## Calculated minimum direct gap and effective hole mass across crystals that contain titanium

The values of minimum direct gap and effective hole mass in the table come from LDA (VWN) calculations in FLEUR on 7 crystals that contain titanium. Before these calculations, we relax the crystal structures with PBEsol. The column for mean atomic mass follows directly from each formula and involves no calculation of the crystal.

| crystal | structure | minimum direct gap (eV) | hole mass (mₑ) | mean atomic mass (u) |
|---|---|---|---|---|
| TiSiO4 | Cmmm | 1.020 | 1.782 | 23.32 |
| MgTiO3 | R3m | 3.120 | 1.466 | 24.03 |
| TiO2 | I4_1/amd | 2.375 | 1.360 | 26.62 |
| TiC | zinc blende | 0.335 | 0.883 | 29.94 |
| KTiCuN2 | P-4m2 | 1.287 | 1.447 | 35.70 |
| PbTiO3 | cubic perovskite | 1.552 | 0.415 | 60.61 |
| TiSnPb2O6 | Fm-3m | 2.594 | 0.527 | 67.70 |

A higher mean atomic mass tends to go with a smaller effective hole mass in this set. One exception involves KTiCuN2 and TiO2. The mean atomic mass of KTiCuN2 is higher (35.70 u against 26.62 u), but its effective hole mass is larger (1.447 mₑ against 1.360 mₑ). The effective hole mass reaches its maximum for TiSiO4 (1.782 mₑ) and its minimum for PbTiO3 (0.415 mₑ).